The table lists the minimum direct gaps of 9 crystals of space group Cm, calculated with PBE+D3 in CP2K 2026.2. Structural relaxation was done separately, with PBE+D3(BJ). The mean atomic mass is not a calculated result but follows from the formula.

| crystal | minimum direct gap (eV) | mean atomic mass (u) |
|---|---|---|
| AlB5P2N4 | 1.29 | 16.58 |
| GaB5P2N4 | 1.55 | 20.15 |
| SiGe5P6 | 0.47 | 48.09 |
| AlInSe2 | 1.22 | 74.94 |
| Sn4Se5S3 | 0.80 | 80.49 |
| Sb4Te3S3 | 0.59 | 96.60 |
| GaIn3TeSe3 | 0.29 | 97.34 |
| In2TeSe | 0.20 | 109.05 |
| Bi3SbTe6 | 0.15 | 151.43 |

In this set, the minimum direct gap is largest for GaB5P2N4 (1.55 eV) and smallest for Bi3SbTe6 (0.15 eV). Broadly, a larger minimum direct gap goes with a lower mean atomic mass in this set. Despite a minimum direct gap of 0.80 eV, larger than the 0.47 eV of SiGe5P6, Sn4Se5S3 has a mean atomic mass of 80.49 u, which is higher than the 48.09 u of SiGe5P6.